### Mean nearest-neighbour distances of crystals of three elements

We calculated the mean nearest-neighbour distances of 8 crystals of three elements with rev-vdW-DF2, using VASP. The results are shown in the table below. The column with the mean atomic mass is different from the others, because it depends only on the formula and not on any calculation.

```
crystal   structure  mean nearest-neighbour distance (Å)  mean atomic mass (u)
Mo2TeSe        P3m1                               2.6144                  99.6
MoSeS            Pm                               2.4521                  69.0
ZnCuO2       P4/nmm                               1.9744                  40.2
Ga3SbN2        P3m1                               2.0943                  59.8
CaSb2O6       P-31m                               2.0577                  42.2
InBiTe3          Cm                               3.0176                 141.3
Re2TeSe3       P3m1                               2.5596                 122.8
GePbC2          R3m                               2.0622                  76.0
```

The crystal with the largest mean nearest-neighbour distance is InBiTe3 (3.0176 Å), and the one with the smallest mean nearest-neighbour distance is ZnCuO2 (1.9744 Å). As a rule, crystals with a higher mean atomic mass also have a larger mean nearest-neighbour distance, though the rule does not hold in every case. One exception is given by Re2TeSe3 and Mo2TeSe, with values of mean atomic mass of 122.8 u and 99.6 u and values of mean nearest-neighbour distance of 2.5596 Å and 2.6144 Å. Here the crystal with the higher mean atomic mass, Re2TeSe3, has the smaller mean nearest-neighbour distance.